**Computed c-axis product of resistivity and mean free path, density of states near the Fermi level, c-axis Drude plasma energy and volume per atom for a set of crystals of space group P6/mmm**

The table lists the c-axis product of resistivity and mean free path, density of states near the Fermi level, c-axis Drude plasma energy and volume per atom of 19 crystals of space group P6/mmm, calculated with PBEsol in the unnamed plane-wave code.

```
crystal   c-axis product of resistivity and mean free path (×10⁻¹⁶ Ω m²)  DOS within 0.2 eV of the Fermi level (states/eV per atom)  c-axis Drude plasma energy (eV)  volume per atom (Å³)
TaP2                                                                 4.4                                                        0.6                             9.79                14.298
NaAu2                                                                9.1                                                        0.2                             8.67                18.585
W                                                                    3.6                                                        1.3                             8.57                16.076
CaCu5                                                                6.6                                                        0.4                             7.99                14.473
ScC2                                                                 5.6                                                        0.3                             7.93                 8.167
In2Ni3Sb                                                             7.6                                                        0.7                             6.56                16.757
PdSn                                                                 8.6                                                        0.6                             6.48                20.125
In2Ni3Ag                                                             7.1                                                        0.8                             6.44                16.390
Ni3AuSn2                                                             9.4                                                        0.6                             6.18                16.366
TiCu2                                                                6.2                                                        0.7                             6.14                12.763
In2Ni3Au                                                             7.7                                                        0.8                             6.12                16.332
LaPt5                                                                7.1                                                        0.7                             6.10                18.280
PtSn                                                                 8.6                                                        0.8                             5.80                20.649
BaSn5                                                               14.0                                                        0.5                             5.77                30.885
NbAl2                                                               10.1                                                        0.6                             4.96                16.015
SrB2                                                                14.7                                                        0.5                             3.79                13.499
LaGa2                                                               20.9                                                        0.6                             3.35                23.087
LaRu2                                                               17.1                                                        1.1                             3.04                21.936
CsAu2                                                              216.9                                                        0.2                             1.26                31.910
```

There is a broad tendency for the c-axis product of resistivity and mean free path and the volume per atom to rise together, with some exceptions. SrB2 does not follow this pattern: its c-axis product of resistivity and mean free path is larger than that of LaPt5 (14.7 ×10⁻¹⁶ Ω m² against 7.1 ×10⁻¹⁶ Ω m²), yet its volume per atom is smaller (13.499 Å³ against 18.280 Å³). Likewise, NbAl2 has a larger c-axis product of resistivity and mean free path than In2Ni3Sb (10.1 ×10⁻¹⁶ Ω m² and 7.6 ×10⁻¹⁶ Ω m² respectively), although its volume per atom, 16.015 Å³, is smaller than the 16.757 Å³ found for In2Ni3Sb. The volume per atom ranges from 8.167 Å³ for ScC2 to 31.910 Å³ for CsAu2.